# Calculated density of states near the Fermi level and defect formation energy for hydrogen interstitials in crystals that contain antimony

The table below lists the density of states near the Fermi level and defect formation energy of 11 hydrogen interstitials in crystals that contain antimony, all calculated with PBEsol in VASP.

```
crystal     crystal structure                                                                     defect  DOS within 0.4 eV of the Fermi level (states/eV per atom)  defect formation energy (eV)
La2Sb                  I4/mmm                                           H interstitial, cell of 31 atoms                                                      1.065                        -0.855
La5Sb3               P6_3/mcm                                           H interstitial, cell of 33 atoms                                                      0.912                        -1.003
HfTiCuSb3                Pmm2                                           H interstitial, cell of 25 atoms                                                      0.561                        -0.586
SnSb                rock salt                                           H interstitial, cell of 33 atoms                                                      0.452                         0.831
AlSb                       P1                                           H interstitial, cell of 31 atoms                                                      0.429                         0.217
TiSb2                  I4/mcm                                           H interstitial, cell of 25 atoms                                                      0.429                         0.854
AlInSbAs                  R3m                                           H interstitial, cell of 29 atoms                                                      0.397                         0.549
LaSb                rock salt                                           H interstitial, cell of 33 atoms                                                      0.226                         0.453
MgAgSb                  I-4m2  H interstitial, +1.2% biaxial strain in the (001) plane, cell of 25 atoms                                                      0.182                         1.171
Ga2InSbAs2               P3m1                                           H interstitial, cell of 25 atoms                                                      0.120                         1.175
SrZn2Sb2                P-3m1                                           H interstitial, cell of 31 atoms                                                      0.116                         1.134
```

In this set, the H interstitial in SrZn2Sb2 has the lowest density of states near the Fermi level, at 0.116 states/eV per atom, and the H interstitial in La2Sb the highest density of states near the Fermi level, at 1.065 states/eV per atom. On the whole, crystals with a higher density of states near the Fermi level have a lower defect formation energy, though the trend is not strict.

Comparing the H interstitial in TiSb2 and the H interstitial in LaSb shows an exception. The density of states near the Fermi level is higher for the H interstitial in TiSb2 (0.429 states/eV per atom) than for the H interstitial in LaSb (0.226 states/eV per atom). The defect formation energy, however, is higher for the H interstitial in TiSb2 (0.854 eV) than for the H interstitial in LaSb (0.453 eV). The 3 crystals that contain lanthanum have a mean density of states near the Fermi level of 0.734 states/eV per atom, compared with 0.336 states/eV per atom for the rest.